**Overview of formation energy and effective electron mass for crystals of four elements**

I've put the formation energy and effective electron mass of 14 crystals of four elements into the table below. The figures come from LDA calculations run in GPAW 26.7.0. The mean atomic mass follows from the formula alone and needs no calculation of this kind.

\begin{tabular}{lrrrr}
\hline
crystal & structure & formation energy (eV/atom) & mean atomic mass (u) & electron mass (mₑ) \\
\hline
BaSrTi2O6 & P4/mmm & -3.5033 & 41.67 & 0.528 \\
NaAg2PS4 & P-42\_1m & -0.4494 & 49.74 & 0.245 \\
BaCaZr2O6 & Amm2 & -3.6131 & 45.59 & 0.725 \\
Sr3HfTi2O9 & P-3m1 & -3.5780 & 45.41 & 0.566 \\
Ba2HfSi2O8 & P4bm & -3.3629 & 49.02 & 0.495 \\
Ba2Si2SnO8 & P4bm & -2.9187 & 44.43 & 0.444 \\
Sr2SiGeO6 & P4/mmm & -2.8928 & 37.19 & 0.261 \\
TiSnPb2O6 & I4/m & -2.1602 & 67.70 & 0.315 \\
Ga2Cu2Se3S & C2 & -0.5180 & 66.94 & 0.057 \\
MgZnCd2Te4 & P3m1 & -0.4714 & 103.11 & 0.097 \\
Mg6Te3SeS2 & Cm & -1.1093 & 55.98 & 0.200 \\
Ba4Zr3HfO12 & Im-3m & -3.6905 & 59.67 & 0.463 \\
Ba3ZrHf2O9 & P4/mmm & -3.7034 & 66.95 & 0.479 \\
CaHfO2F2 & R3m & -3.8532 & 48.09 & 3.868 \\
\hline
\end{tabular}

The table suggests that the formation energy tends to be lower in crystals whose effective electron mass is larger, at least as a rule. BaSrTi2O6 has a larger effective electron mass than Ba4Zr3HfO12 (0.528 mₑ against 0.463 mₑ), but its formation energy, −3.5033 eV/atom, is higher than that of Ba4Zr3HfO12, −3.6905 eV/atom. Comparing Sr3HfTi2O9 with Ba3ZrHf2O9 turns up another exception. The effective electron mass of Sr3HfTi2O9 is larger at 0.566 mₑ, against 0.479 mₑ for Ba3ZrHf2O9, whereas its formation energy is higher, at −3.5780 eV/atom against −3.7034 eV/atom. The effective electron mass ranges from 0.057 mₑ for Ga2Cu2Se3S up to 3.868 mₑ for CaHfO2F2.